Each row is one of 9 crystals of space group C2/m, with its calculated maximum zone-centre phonon frequency without LO shift, minimum optical phonon frequency and effective hole mass. The method was PBE+D3(BJ), and the program was GPAW 26.7.0.

| crystal | max. phonon at Γ, no LO shift (cm⁻¹) | min. optical phonon at Γ (cm⁻¹) | hole mass (mₑ) |
|---|---|---|---|
| AlAgCl4 | 404.1 | 39.87 | 3.042 |
| MgCdCl4 | 297.1 | 70.27 | 1.459 |
| AlCuI4 | 284.5 | 30.46 | 0.951 |
| PtSnS4 | 329.8 | 94.81 | 0.854 |
| SnSeS | 302.2 | 61.52 | 0.754 |
| NbBiBr8 | 277.3 | 32.04 | 0.513 |
| InS | 292.6 | 54.15 | 0.311 |
| In2SeS | 265.3 | 41.25 | 0.280 |
| As2Se3 | 241.7 | 54.13 | 0.263 |

Sort the rows by maximum zone-centre phonon frequency without LO shift, and the effective hole mass mostly rises along with it. PtSnS4 and MgCdCl4 go against this. PtSnS4 has the higher maximum zone-centre phonon frequency without LO shift (329.8 cm⁻¹ against 297.1 cm⁻¹) but the smaller effective hole mass (0.854 mₑ against 1.459 mₑ). Compare also SnSeS and AlCuI4. SnSeS has the higher maximum zone-centre phonon frequency without LO shift: 302.2 cm⁻¹, while AlCuI4 has 284.5 cm⁻¹. Its effective hole mass is nevertheless smaller: 0.754 mₑ, while AlCuI4 has 0.951 mₑ. The effective hole mass of AlAgCl4 is the largest here, at 3.042 mₑ. That of As2Se3 is the smallest, at 0.263 mₑ. MgCdCl4 and InS have nearly the same maximum zone-centre phonon frequency without LO shift, 297.1 cm⁻¹ and 292.6 cm⁻¹. Their effective hole mass differs clearly, 1.459 mₑ against 0.311 mₑ.